Table of mean nearest-neighbour distance, maximum zone-centre phonon frequency without LO shift, minimum optical phonon frequency and formation energy, crystals that contain germanium

This table holds calculated mean nearest-neighbour distance, maximum zone-centre phonon frequency without LO shift, minimum optical phonon frequency and formation energy for 19 crystals that contain germanium. The method was PET-OMat-S, and the program was UPET.

```
crystal,structure,mean nearest-neighbour distance (Å),"max. phonon at Γ, no LO shift (cm⁻¹)",min. optical phonon at Γ (cm⁻¹),formation energy (eV/atom)
Th3Ge2,P4/mbm,2.9779,172,62.7,-0.690
NiPt2RuGe4,Pm,2.4763,261,68.0,-0.361
PdGe,Pnma,2.5179,226,83.5,-0.449
NiAuGe2,Pmn2_1,2.4978,246,-54.7,-0.051
Ru4Si3Ge,R3,2.3994,420,135.9,-0.514
Pd2SiGe,Pmm2,2.5137,306,54.4,-0.351
Ru4Si3Ge,Pm,2.4573,395,118.6,-0.466
Ni8Si7Ge,Pm,2.2961,400,99.0,-0.449
Co4GeSn,Pmc2_1,2.4471,277,82.3,-0.001
HfSi3Ge2C2,Amm2,2.0673,769,-89.9,0.194
Si5Ge2C3,R3m,2.0880,807,-29.9,0.148
Y2GeTe4,I-4m2,3.0466,164,-85.4,-0.968
TiVGe2,Cmmm,2.5712,301,-49.5,-0.267
NiPdGe4,R-3m,2.5126,201,53.1,-0.182
Ru6SiGe,R-3m,2.4931,389,29.0,0.075
TiTaSiGe,Pmn2_1,2.6137,390,76.1,-0.330
ZrCo6NiGe5,P-6m2,2.4450,351,-77.2,-0.237
GeSn5N8,I-4,1.9944,721,79.2,0.241
Ge3TeSeS,Imm2,2.6501,231,-99.8,-0.147
```

In most cases, where the maximum zone-centre phonon frequency without LO shift is higher, the mean nearest-neighbour distance is smaller. Compare TiTaSiGe and NiPt2RuGe4. TiTaSiGe has the higher maximum zone-centre phonon frequency without LO shift, 390 cm⁻¹ against 261 cm⁻¹. Its mean nearest-neighbour distance, 2.6137 Å, is still larger than the 2.4763 Å of NiPt2RuGe4. One more exception concerns TiVGe2 and NiAuGe2. The maximum zone-centre phonon frequency without LO shift is 301 cm⁻¹ for TiVGe2 and 246 cm⁻¹ for NiAuGe2, so it is higher for TiVGe2. The mean nearest-neighbour distance is 2.5712 Å for TiVGe2 and 2.4978 Å for NiAuGe2. So TiVGe2 has the larger mean nearest-neighbour distance here as well. The mean nearest-neighbour distance is largest for Y2GeTe4 and smallest for GeSn5N8. The two values are 3.0466 Å and 1.9944 Å. Where a frequency below is negative, it is imaginary. In that case the structure does not hold in this form.